For 7 crystals of space group Fm-3m, the product of resistivity and mean free path, Poisson's ratio, Young's modulus and Drude plasma energy were computed with PBE in VASP, and the results appear in the table.

\begin{tabular}{lrrrr}
\hline
crystal & resistivity × mean free path (×10⁻¹⁶ Ω m²) & Poisson's ratio & Young's modulus (GPa) & Drude plasma energy (eV) \\
\hline
CrMo3 & 7.397 & 0.30 & 304.7 & 5.834 \\
NbMo3 & 7.164 & 0.31 & 273.9 & 7.503 \\
Cr3Mo & 7.627 & 0.30 & 300.7 & 5.491 \\
CrW3 & 9.112 & 0.30 & 350.2 & 5.531 \\
Fe3Si & 10.756 & 0.31 & 249.2 & 3.977 \\
InMo3 & 10.646 & 0.40 & 117.5 & 4.557 \\
NbW3 & 8.641 & 0.31 & 311.1 & 7.170 \\
\hline
\end{tabular}

Where the Poisson's ratio was higher, the Young's modulus was usually lower. The tendency did not hold for NbW3 and Cr3Mo. Although NbW3 had the higher Poisson's ratio, 0.31 against 0.30, its Young's modulus was higher (311.1 GPa against 300.7 GPa).

The mean Young's modulus was 318.5 GPa for the 3 crystals that contain chromium and 237.9 GPa for the remainder. Among these crystals, CrW3 had the highest Young's modulus, at 350.2 GPa, and InMo3 the lowest, at 117.5 GPa.